The volume per atom and density of crystals that contain titanium

The table lists the volume per atom and density of 9 crystals that contain titanium, calculated with vdW-DF-cx in SIESTA. The mean atomic mass is simply worked out from the formula, not obtained from the calculations.

| crystal | structure | mean atomic mass (u) | volume per atom (Å³) | density (g/cm³) |
|---|---|---|---|---|
| ZrTiTa12 | R-3 | 165.04 | 17.9 | 15.28 |
| ZrHfTi2N2 | P2_1 | 65.58 | 13.9 | 7.85 |
| TiTaSi2Ge2 | C2 | 71.71 | 15.2 | 7.84 |
| TiMo4Te6Se4 | P3m1 | 100.88 | 23.3 | 7.19 |
| TiCu | P4/nmm | 55.71 | 13.9 | 6.66 |
| Ti3Cu | Pm-3n | 51.79 | 15.1 | 5.70 |
| BaTiO3 | R-3 | 46.64 | 14.3 | 5.43 |
| Ti2VMoSi4 | Pmm2 | 44.37 | 14.3 | 5.16 |
| ZrTiV4Si12 | P2 | 37.77 | 13.6 | 4.62 |

No crystal in the table has a volume per atom above that of TiMo4Te6Se4, which is 23.3 Å³, and none has one below that of ZrTiV4Si12, which is 13.6 Å³. On the whole, the volume per atom and the mean atomic mass rise together: where the volume per atom is larger, the mean atomic mass is mostly higher too. The trend does not hold for Ti3Cu and ZrHfTi2N2. Although Ti3Cu has the larger volume per atom, 15.1 Å³ compared with 13.9 Å³, its mean atomic mass of 51.79 u is lower than that of ZrHfTi2N2, 65.58 u. The comparison of BaTiO3 with TiCu shows the same kind of departure. Although BaTiO3 has a larger volume per atom than TiCu (14.3 Å³ versus 13.9 Å³), its mean atomic mass is lower, 46.64 u as opposed to 55.71 u.